Using PBEsol in the unnamed code, I worked out the mean nearest-neighbour distance, effective hole mass and density for 18 crystals that contain niobium, and these calculated values make up the table below. The column for mean atomic mass follows from the formula alone and did not need any calculation.

```
crystal,mean nearest-neighbour distance (Å),mean atomic mass (u),hole mass (mₑ),density (g/cm³)
LaNbPb2S3O3 (Pmm2),2.26,79.04,1.0,5.2
LaNbPb2O6 (Fm-3m),2.22,74.22,0.6,7.8
NbBiO4 (Cmmm),2.04,60.98,0.4,7.2
NbBiO4 (P-4m2),2.12,60.98,0.8,8.3
Cs2NbW2SbO12 (C2/m),2.06,57.79,1.7,6.2
LaNbSn2O6 (Fm-3m),2.21,56.52,0.5,6.0
NbCu3S4 (P-43m),2.32,51.47,0.7,4.3
TaNbO5 (P1),1.93,50.55,2.0,6.6
TaNbO5 (P2_1/m),1.88,50.55,2.1,6.1
NbAsS4 (I-4),2.30,49.34,0.5,3.2
Y2TaNbO8 (C2),1.96,48.30,1.8,6.6
NaNbS3 (R3c),2.39,42.42,0.8,3.4
YNbO4 (P2_1),2.01,40.97,1.8,5.8
Nb2Mn2O7 (C2/m),1.89,37.06,1.5,4.5
NbVMn2O7 (Cm),1.83,33.25,1.2,4.3
NbAlO4 (Pbcn),1.89,30.65,1.4,5.1
Ca3NbVO8 (Cm),1.89,30.16,2.4,3.7
LiNbO3 (R-3),1.94,29.57,1.7,4.4
```

Of the crystals in the table, Ca3NbVO8 has the largest effective hole mass (2.4 mₑ) and NbBiO4 (Cmmm) has the smallest effective hole mass (0.4 mₑ). Broadly speaking, the mean nearest-neighbour distance falls as the effective hole mass rises, though there are some exceptions. Y2TaNbO8 and NbVMn2O7 are a case where the tendency fails, since Y2TaNbO8 has the larger effective hole mass (1.8 mₑ compared with 1.2 mₑ) but a mean nearest-neighbour distance that is larger (1.96 Å compared with 1.83 Å). The mean effective hole mass is 2.0 mₑ for the 3 crystals that contain tantalum and 1.1 mₑ for all the others.